### Calculated shear modulus, bulk modulus and density for crystals that contain cadmium

The table covers 6 crystals that contain cadmium. For each one it lists the shear modulus, bulk modulus and density, as calculated in UPET with PET-OMAD-S.

```
crystal,shear modulus (GPa),bulk modulus (GPa),density (g/cm³)
Cd2Hg6SeS7 (Cm),14.04,57.16,7.03
Zn3Cd5Te8 (Cm),16.89,42.89,5.81
Be3Cd5Te8 (Cm),18.71,44.66,5.73
Li4Ga2CdPd (R3m),26.91,57.03,5.42
Mg2Cd4Te3Se3 (P3m1),12.95,42.48,5.05
Al2CdTe2Se2 (Ama2),16.61,32.63,4.81
```

The density runs from 4.81 g/cm³ for Al2CdTe2Se2 up to 7.03 g/cm³ for Cd2Hg6SeS7. In most cases, going to a crystal with a higher bulk modulus also brings a higher density. The tendency does not hold everywhere. Take Li4Ga2CdPd and Zn3Cd5Te8: Li4Ga2CdPd has the higher bulk modulus, 57.03 GPa against 42.89 GPa, but its density of 5.42 g/cm³ is lower than the 5.81 g/cm³ of Zn3Cd5Te8. Take Cd2Hg6SeS7 and Li4Ga2CdPd. Their bulk moduli are close, 57.16 GPa and 57.03 GPa, while their densities are clearly apart, 7.03 g/cm³ and 5.42 g/cm³.